Below you will find 7 films that contain gallium, each with its ionisation energy, electron affinity and minimum direct gap as calculated in GPAW with HSE06@PBE. Before these calculations, the structures were relaxed with PBEsol, which is a different method from the one used for the values here.

```
crystal         crystal structure    film  ionisation energy (eV)  electron affinity (eV)  minimum direct gap (eV)
Al5GaN6(10-10)               P31m   9.4 Å                   6.767                     2.7                     4.11
Ga3AsP2(11-20)               P3m1   3.9 Å                   5.866                     3.4                     2.68
GaIn4AsP4(010)                 Cm   4.1 Å                   5.769                     3.5                     2.31
Ga2InAs2P(100)              I-4m2   8.1 Å                   5.262                     3.7                     1.72
Al2GaP3(100)                I-4m2   7.7 Å                   6.115                     4.0                     2.54
GaInS3(10-10)                 R32   5.5 Å                   7.121                     4.1                     3.03
Ga2Se3(0001)               P6_122  12.8 Å                   6.337                     4.4                     1.97
```

The minimum direct gap and the ionisation energy mostly move together in this table, with a larger minimum direct gap usually meaning a higher ionisation energy. An example that does not fit is Ga3AsP2(11-20), whose minimum direct gap of 2.68 eV is larger than the 1.97 eV of Ga2Se3(0001), while its ionisation energy, at 5.866 eV, is lower than the 6.337 eV of Ga2Se3(0001).